### Calculated band gap, mean nearest-neighbour distance and surface energy across films that contain sulfur

Covered here: 10 films that contain sulfur, each with its band gap, mean nearest-neighbour distance and surface energy as calculated by PBEsol in VASP 6.6.1.

| crystal | crystal structure | film | band gap (eV) | mean nearest-neighbour distance (Å) | surface energy (J/m²) |
|---|---|---|---|---|---|
| MgNi4S6(0001) | R-3 | 16.0 Å | 0.0 | 2.257 | 1.0 |
| Mg5TeS4(100) | I-4m2 | 4.1 Å | 1.2 | 2.398 | 0.5 |
| MgCd3Te2S2(11-20) | R3m | 6.5 Å | 1.7 | 2.563 | 0.3 |
| NiS(11-20) | NiAs type | 5.1 Å | 0.0 | 2.215 | 0.7 |
| ReTeS(001) | F-43m | 10.0 Å | 0.0 | 2.454 | 0.7 |
| Cd5Se2S3(100) | I-4m2 | 8.4 Å | 1.5 | 2.512 | 0.4 |
| Pb5Se2S3(11-20) | R-3m | 6.3 Å | 0.0 | 2.780 | 0.6 |
| Mg3Te2S(11-20) | P-3m1 | 8.0 Å | 1.2 | 2.612 | 0.5 |
| NaBiS2(010) | Fdd2 | 11.6 Å | 0.9 | 2.683 | 0.3 |
| MgZnHgS3(11-20) | P3m1 | 7.9 Å | 1.9 | 2.356 | 0.4 |

The 5 crystals that contain magnesium have a mean band gap of 1.2 eV, the others one of 0.5 eV. Sorting by surface energy shows a tendency: the higher the surface energy, the smaller the band gap, with some departures. For Cd5Se2S3(100) (surface energy 0.4 J/m², band gap 1.5 eV) and NaBiS2(010) (surface energy 0.3 J/m², band gap 0.9 eV), the tendency fails: the higher surface energy belongs to Cd5Se2S3(100), yet its band gap is larger.